# Computed surface energy and mean nearest-neighbour distance, films that contain calcium

For 8 films that contain calcium I calculated the surface energy and mean nearest-neighbour distance with MACE-MPA-0, using MACE 0.3.16. The results are in the table.

```
crystal          crystal structure   film  surface energy (J/m²)  mean nearest-neighbour distance (Å)
CaBr2(001)                  rutile  4.4 Å                  0.185                               2.8243
CaZn2Sb2(11-20)              P-3m1  4.5 Å                  0.426                               2.7731
SrCaSi(010)                   Pnma  9.8 Å                  0.653                               3.0018
CaAl2Si2(11-20)              P-3m1  4.1 Å                  0.921                               2.5960
CaCoNiAs2(100)               I-4m2  6.0 Å                  0.966                               2.4295
CaLi2GeO4(100)               I-42m  7.7 Å                  1.026                               1.8989
SrCaO2(11-20)                P-6m2  5.1 Å                  1.147                               2.2673
CaFe2P2(101)                I4/mmm  3.6 Å                  1.634                               2.3681
```

Sorting by surface energy roughly reverses the order by mean nearest-neighbour distance, since higher surface energies tend to come with smaller mean nearest-neighbour distances. CaFe2P2(101) and CaLi2GeO4(100) go against this. CaFe2P2(101) has the higher surface energy of the two, 1.634 J/m² compared with 1.026 J/m², but its mean nearest-neighbour distance, 2.3681 Å, is larger than the 1.8989 Å of CaLi2GeO4(100). Of all entries, SrCaSi(010) comes out with the largest mean nearest-neighbour distance (3.0018 Å). The smallest mean nearest-neighbour distance is that of CaLi2GeO4(100), at 1.8989 Å.